We report the band gap and volume per atom of 16 crystals of space group C2/m. The values were obtained from r2SCAN+D3(BJ) calculations in GPAW.

| crystal | band gap (eV) | volume per atom (Å³) |
|---|---|---|
| InCuBr4 | 0.70 | 26.72 |
| ZrSeS | 0.88 | 24.07 |
| InCuI4 | 0.26 | 33.59 |
| Se | 0.00 | 22.30 |
| TaPt2Se6 | 0.00 | 22.04 |
| O | 1.25 | 11.45 |
| YCl3 | 5.02 | 29.62 |
| MoSeS | 0.96 | 19.20 |
| Hf3Te2Se2S2 | 0.00 | 26.36 |
| InCuCl4 | 0.91 | 22.59 |
| Hg3Bi2S2Cl8 | 3.42 | 26.56 |
| RuSe4 | 0.00 | 21.14 |
| NbBr4 | 1.07 | 28.92 |
| PtSnS4 | 1.01 | 21.04 |
| SiBr3 | 4.48 | 33.72 |
| AlCl3 | 5.77 | 21.85 |

- The volume per atom is largest for SiBr3 and smallest for O.
- For these crystals, knowing the band gap says little about the volume per atom.
- In the series InCuCl4 22.59 Å³, InCuBr4 26.72 Å³, InCuI4 33.59 Å³, one element moves down a group of the periodic table, and the volume per atom rises at each step.